I calculated the density and volume per atom of 9 crystals of four elements with MACE-MPA-0 in MACE, and the results are in the table below. The mean atomic mass in the table is not a result of the calculations. It follows directly from the formula.

```
crystal             mean atomic mass (u)  density (g/cm³)  volume per atom (Å³)
Zr2Ta5NbSi4 (Cmm2)                107.70           10.587                 16.89
TaNbBi2O8 (P2)                     68.32            8.158                 13.91
AlCdAuO4 (R3m)                     57.19            7.384                 12.86
TlGe2SbN4 (I-4)                    65.93            7.317                 14.96
TiNbAlRu (F-43m)                   67.21            6.952                 16.05
SrAl2InSb (P3m1)                   75.63            4.341                 28.93
Al2GaInP4 (R3m)                    45.30            3.394                 22.16
Mg3Zn2Be3S8 (C2/m)                 30.45            2.900                 17.43
Cs8BrN2Cl (F-43m)                 100.55            2.606                 64.08
```

Looking down the columns, the crystals with the larger volume per atom usually have the lower density. Compare Zr2Ta5NbSi4 and AlCdAuO4: the volume per atom is larger for Zr2Ta5NbSi4 (16.89 Å³, against 12.86 Å³), but the density is higher (10.587 g/cm³, against 7.384 g/cm³). The heavier atoms of Zr2Ta5NbSi4 account for its higher density. They average 107.70 u, against 57.19 u for AlCdAuO4, which more than makes up for the larger volume per atom of Zr2Ta5NbSi4. The smallest volume per atom belongs to AlCdAuO4, at 12.86 Å³. The largest belongs to Cs8BrN2Cl, at 64.08 Å³.